**Table of density and mean nearest-neighbour distance for crystals of 5 elements**

We calculated density and mean nearest-neighbour distance for 20 crystals of 5 elements. The method was SevenNet-l3i5. The program was SevenNet 0.13.0. The results are listed below. Mean atomic masses were not calculated by the method. They are taken from the formula.

```
crystal,structure,density (g/cm³),mean nearest-neighbour distance (Å),mean atomic mass (u)
CoNiPt2Ir4Si8,Cm,10.985,2.3685,93.83
Ta2Nb2SbAs4P3,Cm,8.157,2.5916,88.51
Ti2TaNi2PdGe3,Amm2,9.042,2.4704,79.82
Mn2AlInCd2Cu2,P4mm,7.839,2.7187,75.45
BaSrHfPbO6,F-43m,7.684,2.2643,70.66
BaSrSnPbO6,I-4,7.114,2.2277,64.69
BaSrTaInO6,F-43m,7.084,2.2056,61.67
ZnCu2GeSe2S2,Fmm2,4.875,2.3370,60.90
Ca6As2IBr3Cl2,Pmm2,3.245,2.9084,59.13
SrCaSnPbO6,I-4,6.449,2.1850,54.96
LaScFeBiO6,R3,6.812,2.1164,54.47
Al3GaTeSeS2,P1,3.268,2.3809,52.67
BaLiLaTeO6,F-43m,6.356,2.1427,50.68
LiYZrHfO6,I-4,5.822,2.1593,46.16
ZrHfTiNbO8,I-4,6.591,1.9574,44.87
AlGa2BAs2N2,Pc,4.920,1.8742,44.39
HfTiNbVO8,Cm,5.313,1.9851,41.52
BaZnBO3F,P-6,4.679,1.7942,40.07
TiSiGeSnO8,Imm2,5.358,1.8698,32.94
Mg2Zn2Si4P5N3,P1,3.120,2.0148,30.54
```

- The mean nearest-neighbour distance ranges from 1.7942 Å for BaZnBO3F to 2.9084 Å for Ca6As2IBr3Cl2.
- A higher mean atomic mass tends to go with a larger mean nearest-neighbour distance.
- CoNiPt2Ir4Si8 and Ca6As2IBr3Cl2 are one exception to this. The mean atomic mass of CoNiPt2Ir4Si8 is higher (93.83 u against 59.13 u). Its mean nearest-neighbour distance is smaller (2.3685 Å against 2.9084 Å).
- The tendency also fails for BaSrTaInO6 and Al3GaTeSeS2. BaSrTaInO6 has the higher mean atomic mass of the two, with 61.67 u compared to 52.67 u. Its mean nearest-neighbour distance of 2.2056 Å is nevertheless smaller than the 2.3809 Å of Al3GaTeSeS2.